### Films with (10-10) faces: calculated work function, mean nearest-neighbour distance and surface energy

Calculations with PBE in Quantum ESPRESSO supply the work function, mean nearest-neighbour distance and surface energy of the 19 films with (10-10) faces gathered in the following table.

| crystal | crystal structure | film | work function (eV) | mean nearest-neighbour distance (Å) | surface energy (J/m²) |
|---|---|---|---|---|---|
| Au(10-10) | hcp | 10.1 Å | 5.2 | 2.8494 | 0.7 |
| NiTe2(10-10) | CdI2 type | 6.6 Å | 5.0 | 2.5418 | 0.4 |
| YIn2N3(10-10) | P-3m1 | 8.9 Å | 4.8 | 2.2277 | 2.1 |
| CoCu(10-10) | NiAs type | 4.3 Å | 4.8 | 2.3834 | 1.7 |
| NiCu2Ag(10-10) | P-3m1 | 6.9 Å | 4.8 | 2.5071 | 1.1 |
| Ru(10-10) | hcp | 9.4 Å | 4.7 | 2.6217 | 3.0 |
| Al2InN3(10-10) | P-3m1 | 7.9 Å | 4.6 | 1.9420 | 2.7 |
| TiPdGe(10-10) | P-62m | 9.6 Å | 4.4 | 2.5681 | 1.7 |
| ZrGe(10-10) | NiAs type | 13.2 Å | 4.3 | 2.7440 | 1.1 |
| Zn(10-10) | hcp | 9.2 Å | 4.2 | 2.6558 | 0.5 |
| Al2Si(10-10) | CdI2 type | 22.2 Å | 4.2 | 2.7062 | 0.8 |
| TiMoN2(10-10) | P-3m1 | 9.9 Å | 4.2 | 2.0882 | 1.9 |
| HfTi2N3(10-10) | P-3m1 | 5.4 Å | 4.1 | 1.9578 | 2.6 |
| Ti2NbCN2(10-10) | P-3m1 | 5.3 Å | 3.9 | 1.9878 | 2.6 |
| Zr2HfN3(10-10) | P-3m1 | 5.6 Å | 3.8 | 2.0848 | 2.5 |
| ZrHf(10-10) | R-3m | 3.7 Å | 3.8 | 2.9486 | 1.6 |
| NbN(10-10) | NiAs type | 5.2 Å | 3.6 | 2.1321 | 2.1 |
| Ti(10-10) | P6/mmm | 10.6 Å | 3.5 | 2.6377 | 2.4 |
| NaHg2(10-10) | P6/mmm | 4.5 Å | 3.4 | 3.1704 | 0.3 |

Within this set, knowing the work function gives no clear indication of the surface energy. Of the crystals listed, Au(10-10) has the largest work function, 5.2 eV, and NaHg2(10-10) the smallest, 3.4 eV.